## Calculated effective electron mass and density of crystals of space group P-1

Here we give the effective electron mass and density of 16 crystals of space group P-1. The values come from r2SCAN+D3(BJ) calculations in VASP.

| crystal | electron mass (mₑ) | density (g/cm³) |
|---|---|---|
| PtH12C12N2Cl4 | 0.891 | 2.46 |
| CuPbH12N2O6 | 0.677 | 3.95 |
| Sb6Te3Se4S2 | 0.135 | 5.83 |
| In2Ge4O11 | 0.327 | 4.35 |
| PBr2 | 1.074 | 3.41 |
| Al2Ge4O11 | 0.436 | 3.78 |
| Ga2Ge4O11 | 0.381 | 4.18 |
| As2PH5O10 | 0.558 | 3.38 |
| P3H5O10 | 0.524 | 2.68 |
| PCl2 | 1.234 | 2.08 |
| ZrHf3Se8 | 0.499 | 6.91 |
| Sn3Se2S4 | 0.403 | 4.91 |
| PdH12C12N2Cl4 | 0.968 | 2.06 |
| CuGeH12N2O6 | 3.317 | 2.96 |
| Bi4Sb2Te3Se4S2 | 0.153 | 6.88 |
| SbI3Cl8 | 2.062 | 3.47 |

CuGeH12N2O6 has the largest effective electron mass in the table, 3.317 mₑ. Sb6Te3Se4S2 has the smallest, 0.135 mₑ. As a rule, the density is lower where the effective electron mass is larger. The rule does not always hold. In2Ge4O11 and ZrHf3Se8 are a counterexample. With 0.499 mₑ against 0.327 mₑ, ZrHf3Se8 has the larger effective electron mass. But its density is higher: 6.91 g/cm³, against 4.35 g/cm³ for In2Ge4O11. The effective electron mass averages 1.463 mₑ over the 4 crystals that contain nitrogen. Over the other crystals it averages 0.649 mₑ.